Minimum optical phonon frequency, Debye temperature, density and elastic constant C44 across a set of crystals that contain sodium

We start from 10 crystals that contain sodium. For each of them the table gives the minimum optical phonon frequency, Debye temperature, density and elastic constant C44, calculated at the MACE-MPA-0 level with MACE 0.3.16.

| crystal | min. optical phonon at Γ (cm⁻¹) | elastic Debye temperature (K) | density (g/cm³) | C44 (GPa) |
|---|---|---|---|---|
| NaTaO2 (P6_3/mmc) | 63.90 | 514.0 | 8.93 | 94.55 |
| NaZr2BiO6 (Fm-3m) | -274.30 | 446.0 | 5.88 | 41.92 |
| NaLaNb2O6 (P4/mmm) | -104.74 | 448.3 | 5.56 | 29.36 |
| Na2TaNbO6 (P4/mmm) | -150.60 | 608.2 | 5.41 | 72.70 |
| NaLiFe4O6 (P-3m1) | 54.41 | 481.4 | 4.53 | 32.30 |
| NaLaSO (P4/nmm) | 57.54 | 321.8 | 4.36 | 22.17 |
| Na4RuO4 (I4/m) | 138.66 | 372.4 | 3.40 | 22.17 |
| Na6SbAsO8 (P23) | 27.36 | 285.5 | 3.17 | 6.86 |
| Cs2NaLaCl6 (P4/mmm) | -38.99 | 172.4 | 3.01 | 6.63 |
| Na3TaS4 (P-43m) | 53.81 | 113.4 | 1.92 | 1.52 |

Crystals with a higher Debye temperature mostly have a higher elastic constant C44 as well, although this is a tendency rather than a strict rule. A counterexample is found in NaLaNb2O6 and NaZr2BiO6: 448.3 K against 446.0 K in Debye temperature, so NaLaNb2O6 has the higher Debye temperature, but 29.36 GPa against 41.92 GPa in elastic constant C44, so its elastic constant C44 is lower.

Averaged over the 3 crystals that contain tantalum, the elastic constant C44 is 56.26 GPa. For the remaining crystals the average is 23.06 GPa. Of the crystals in the table, NaTaO2 has the highest elastic constant C44, 94.55 GPa, and Na3TaS4 has the lowest, 1.52 GPa.

Look for negative entries in the phonon table. By convention these are imaginary frequencies, and an imaginary frequency tells us that the structure is not stable as given.